**Band gap and volume per atom of crystals of space group R3m that contain carbon: Calculated Values**

Calculated with PBE in VASP 6.6.1, the band gap and volume per atom of 6 crystals of space group R3m that contain carbon are collected in the table below. Calculations with PBE usually underestimate band gaps relative to measurement.

\begin{tabular}{lrr}
\hline
crystal & band gap (eV) & volume per atom (Å³) \\
\hline
NbVBC & 0.000 & 10.6 \\
TaAlSiC & 0.000 & 13.3 \\
SnC4 & 0.000 & 9.5 \\
SiC4 & 0.741 & 7.6 \\
GeC4 & 0.762 & 8.2 \\
ZrGeSn3C3 & 0.805 & 19.2 \\
\hline
\end{tabular}

Sorting by the band gap leaves the volume per atom without a clear pattern. Down the group, the band gap goes up and down: SiC4 0.741 eV, GeC4 0.762 eV, SnC4 0.000 eV.